**Bulk modulus, elastic constant C11 and longitudinal speed of sound of crystals that contain gallium**

For 8 crystals that contain gallium, this entry gives bulk modulus, elastic constant C11 and longitudinal speed of sound as obtained from SevenNet-l3i5 calculations in SevenNet 0.13.0.

```
crystal,structure,bulk modulus (GPa),C11 (GPa),longitudinal speed of sound (km/s)
Al2GaSbAs2,I-4m2,59,97,4.75
GaNi5As,P4/mmm,166,224,5.24
BaAlGaO3F2,P-62c,87,135,5.39
LaGa2BiO6,P4/mmm,183,275,6.03
Ga2InN3,P6_3mc,150,251,6.28
AlGaCu2O4,P-3m1,164,239,6.71
YSc2Ga2N5,I-4m2,148,241,6.90
Sc2AlGaO6,P-6m2,186,288,8.38
```

- The bulk modulus ranges from 59 GPa for Al2GaSbAs2 to 186 GPa for Sc2AlGaO6.
- In most cases, a crystal whose elastic constant C11 is higher also has a higher bulk modulus.
- Against the trend, Ga2InN3 combines a higher elastic constant C11 than GaNi5As (251 GPa versus 224 GPa) with a lower bulk modulus (150 GPa versus 166 GPa).